**Density and band gap across crystals of space group Cm that contain antimony**

The table lists density and band gap for 11 crystals of space group Cm that contain antimony. All values were calculated with r2SCAN in VASP 6.6.1.

| crystal | density (g/cm³) | band gap (eV) |
|---|---|---|
| AlGaSbP | 4.234 | 0.594 |
| Al2In4SbP5 | 4.333 | 0.519 |
| Al2In3Sb2P3 | 4.541 | 0.902 |
| Ga3SbAsP | 5.095 | 0.762 |
| Ga6Sb5P | 5.360 | 0.000 |
| Ga6Sb5As | 5.480 | 0.000 |
| Ga4InSb5 | 5.536 | 0.224 |
| Ge2Sb2Te4S | 5.545 | 0.242 |
| Ga6Sb5N | 5.659 | 0.000 |
| InAlSb2 | 6.256 | 0.000 |
| Ga4In2Sb3N3 | 6.267 | 0.000 |

Band gap and density tend to move in opposite directions. Where the band gap is larger, the density is usually lower. Ge2Sb2Te4S and Ga6Sb5P are one exception. The band gap of Ge2Sb2Te4S is larger (0.242 eV against 0.000 eV). But its density is higher (5.545 g/cm³ against 5.360 g/cm³). 5 crystals here contain phosphorus. Their mean band gap is 0.555 eV. For the others, it is 0.078 eV.